For 16 crystals of space group Imma that contain oxygen, band gap and lattice parameter a were calculated with r2SCAN, using VASP. The mean atomic mass follows directly from the composition and was not calculated.

```
crystal    mean atomic mass (u)  band gap (eV)  a (Å)
Mg3SiO                    23.40           0.00   5.90
BaLiCuO2                  47.96           2.44   5.49
Sr3SiO                    61.39           0.41   7.12
Ca3SiO                    32.86           0.32   6.65
Zn3SiO                    48.04           0.00   5.28
Mg2SnO4                   33.05           3.44   6.04
SrZrO3                    45.37           1.74   5.55
LaYZr2O7                  47.48           3.93   7.53
BaYO3                     54.85           0.00   6.14
BaHfSn2O7                 60.48           2.85   7.18
AlCo2O4                   29.83           0.00   5.66
MgZnSnO4                  38.91           2.15   6.05
Be4SO3                    14.51           4.82   5.75
BaPbO3                    78.51           0.30   6.05
TiSnO3                    42.91           0.82   5.56
AlFe2O4                   28.95           0.00   5.79
```

Sorting by the band gap leaves the lattice parameter a without a clear pattern.